## Crystals of two elements: bulk moduli

Calculated bulk moduli are given for 10 crystals of two elements, using r2SCAN+D4 as implemented in the unnamed plane-wave code. Mean atomic mass is derived from composition, not from the calculations.

| crystal | bulk modulus (GPa) | mean atomic mass (u) |
|---|---|---|
| Na2Te (antifluorite) | 21 | 57.9 |
| AuAl2 (fluorite) | 121 | 83.6 |
| CeN (rock salt) | 124 | 77.1 |
| ZrSi2 (Cmcm) | 130 | 49.1 |
| CoSb (NiAs type) | 149 | 90.3 |
| YB6 (CaB6 type) | 181 | 22.0 |
| RuAl (CsCl type) | 225 | 64.0 |
| ZrN (rock salt) | 265 | 52.6 |
| HfO2 (fluorite) | 273 | 70.2 |
| MoPt2 (Immm) | 301 | 162.0 |

Across these crystals, mean atomic mass does not follow bulk modulus in any evident way. Bulk moduli range from 21 GPa for Na2Te to 301 GPa for MoPt2.